**Calculated density, transverse speed of sound and Young's modulus of crystals that contain barium**

Using SevenNet with SevenNet-0, I calculated the density, transverse speed of sound and Young's modulus of 11 crystals that contain barium, and these are the values.

| crystal | structure | density (g/cm³) | transverse speed of sound (km/s) | Young's modulus (GPa) |
|---|---|---|---|---|
| Ba3TiTa2O9 | P-3m1 | 7.7 | 3.215 | 204 |
| BaSrPb2O6 | P4/mmm | 7.6 | 2.357 | 111 |
| BaPb3HF7 | Amm2 | 6.7 | 1.684 | 51 |
| BaSrRu2O6 | P4/mmm | 6.7 | 2.788 | 139 |
| Ba2NbO4 | I4/mmm | 6.1 | 2.551 | 103 |
| Ba2Cu3AgO4 | C2/m | 6.0 | 1.916 | 59 |
| Ba2Na4SrCaBi4 | C2/m | 5.4 | 1.344 | 25 |
| BaZn | CsCl type | 4.8 | 1.313 | 22 |
| Ba3CaMg2B3O9F3 | R3 | 4.0 | 2.455 | 65 |
| Ba3SiS | Pm-3m | 3.9 | 1.869 | 34 |
| Ba2SiN2Cl2 | C2/m | 3.6 | 1.712 | 28 |

Of all entries, Ba3TiTa2O9 shows the highest density, at 7.7 g/cm³, while the lowest density belongs to Ba2SiN2Cl2, at 3.6 g/cm³. The Young's modulus and the density tend to go together: a higher Young's modulus mostly comes with a higher density. One exception is Ba3CaMg2B3O9F3: its Young's modulus is higher than that of BaPb3HF7 (65 GPa against 51 GPa), yet its density is lower (4.0 g/cm³ against 6.7 g/cm³). Ba3SiS likewise does not follow the tendency when compared with Ba2Na4SrCaBi4. Its Young's modulus is higher (34 GPa versus 25 GPa), but its density is lower (3.9 g/cm³ versus 5.4 g/cm³). The mean density is 6.3 g/cm³ for the 6 crystals that contain oxygen and 4.9 g/cm³ for the remaining ones. Calculations of this kind leave open whether all of these crystals can be made. Some have only been proposed on paper.